**Mean nearest-neighbour distance and surface energy for a set of films that contain strontium**

Calculated mean nearest-neighbour distance and surface energy are given for 10 films that contain strontium, using PET-OMAD-S as implemented in UPET 0.3.1.

| crystal | crystal structure | film | mean nearest-neighbour distance (Å) | surface energy (J/m²) |
|---|---|---|---|---|
| SrPbCl4(11-20) | R-3m | 10.0 Å | 2.8240 | 0.212 |
| SrCl2(010) | Pnnm | 10.0 Å | 2.8186 | 0.251 |
| SrMgSe2(110) | P4/mmm | 8.9 Å | 2.7957 | 0.266 |
| Sr2Si(110) | Pnma | 6.4 Å | 2.9606 | 0.420 |
| SrLiSb(010) | Pnma | 7.1 Å | 2.9073 | 0.682 |
| SrGa4(100) | I4/mmm | 6.6 Å | 2.7333 | 0.684 |
| SrIn2As2(11-20) | P6_3/mmc | 6.5 Å | 2.6871 | 0.712 |
| SrSi2(11-20) | CdI2 type | 4.0 Å | 2.6752 | 0.780 |
| SrZrAl2Ge2(010) | Imm2 | 6.4 Å | 2.6326 | 0.862 |
| SrHfO3(100) | I4/mcm | 11.6 Å | 2.1069 | 1.252 |

A higher surface energy mostly goes with a smaller mean nearest-neighbour distance, though not in every case. For Sr2Si(110) and SrPbCl4(11-20), the trend is reversed: 0.420 J/m² against 0.212 J/m² in surface energy, but 2.9606 Å against 2.8240 Å in mean nearest-neighbour distance, so the mean nearest-neighbour distance of Sr2Si(110) is larger. SrLiSb(010) and SrCl2(010) also deviate from this trend. Although SrLiSb(010) has the higher surface energy (0.682 J/m² against 0.251 J/m² for SrCl2(010)), its mean nearest-neighbour distance is larger, at 2.9073 Å compared with 2.8186 Å. Across the set, surface energy spans 0.212 J/m² (SrPbCl4(11-20)) to 1.252 J/m² (SrHfO3(100)).